C-axis product of resistivity and mean free path, basal-plane Drude plasma energy, band gap and elastic constant C11 of crystals of space group R3m

Calculations with PBEsol in the unnamed plane-wave code provide the c-axis product of resistivity and mean free path, basal-plane Drude plasma energy, band gap and elastic constant C11 of 6 crystals of space group R3m, which are given in the table below.

```
crystal  c-axis product of resistivity and mean free path (×10⁻¹⁶ Ω m²)  basal-plane Drude plasma energy (eV)  band gap (eV)  C11 (GPa)
ZrNbC                                                              8.88                                 4.321           0.00        304
InAuTe2                                                           78.63                                 1.936           0.00         77
TiWN                                                               9.71                                 4.769           0.00        445
BaZn2Ni                                                           20.14                                 5.253           0.00        115
TaGeC2                                                            12.02                                 3.899           0.00        353
VWN                                                                8.77                                 4.565           0.00        459
```

In general, a higher elastic constant C11 goes together with a smaller c-axis product of resistivity and mean free path. Compare TiWN with ZrNbC. The elastic constant C11 is higher for TiWN (445 GPa, against 304 GPa), while the c-axis product of resistivity and mean free path of TiWN is larger (9.71 ×10⁻¹⁶ Ω m², against 8.88 ×10⁻¹⁶ Ω m²). Of the crystals listed, VWN has the highest elastic constant C11, 459 GPa, and InAuTe2 the lowest, 77 GPa.